### Table of maximum zone-centre phonon frequency without LO shift, mean nearest-neighbour distance and formation energy for crystals that contain mercury

Below are calculated values of maximum zone-centre phonon frequency without LO shift, mean nearest-neighbour distance and formation energy for 14 crystals that contain mercury. The calculations used PET-OMAD-S in UPET 0.3.1. The mean atomic mass needs no calculation. The formula fixes it.

```
crystal,"max. phonon at Γ, no LO shift (cm⁻¹)",mean nearest-neighbour distance (Å),mean atomic mass (u),formation energy (eV/atom)
Zn3HgSeS3 (P3m1),327.7,2.36,71.49,-0.608
Li2HgSn (F-43m),278.9,2.91,83.30,-0.388
MgHg2S3 (Pmn2_1),340.9,2.49,86.94,-0.596
MgHg2N2 (P-3m1),399.1,2.30,90.70,0.472
LiAl2Hg2 (P4/nmm),338.4,2.71,92.42,-0.043
MgHgSe2 (P-4m2),275.5,2.59,95.71,-0.696
Zn3HgTe4 (P3m1),191.6,2.65,113.39,-0.319
Cs4HgP2 (R-3m),322.2,3.05,113.45,-0.389
Ag2HgSiTe4 (I-42m),337.6,2.63,119.35,-0.047
Zn2Hg2Te3Se (Pm),209.7,2.61,124.21,-0.284
CdHg3Te2Se2 (Pm),160.6,2.69,140.92,-0.232
HgCdTe2 (R3m),142.7,2.82,142.05,-0.254
Hg8Te7Se (Pmm2),153.0,2.78,161.06,-0.139
LaHg (CsCl type),79.9,3.32,169.75,-0.658
```

The formation energy is highest for MgHg2N2, with 0.472 eV/atom. It is lowest for MgHgSe2, with -0.696 eV/atom. The maximum zone-centre phonon frequency without LO shift and the formation energy show no clear relation in this table. MgHg2S3 and Ag2HgSiTe4 are close in maximum zone-centre phonon frequency without LO shift: 340.9 cm⁻¹ and 337.6 cm⁻¹. In formation energy they are far apart: -0.596 eV/atom and -0.047 eV/atom.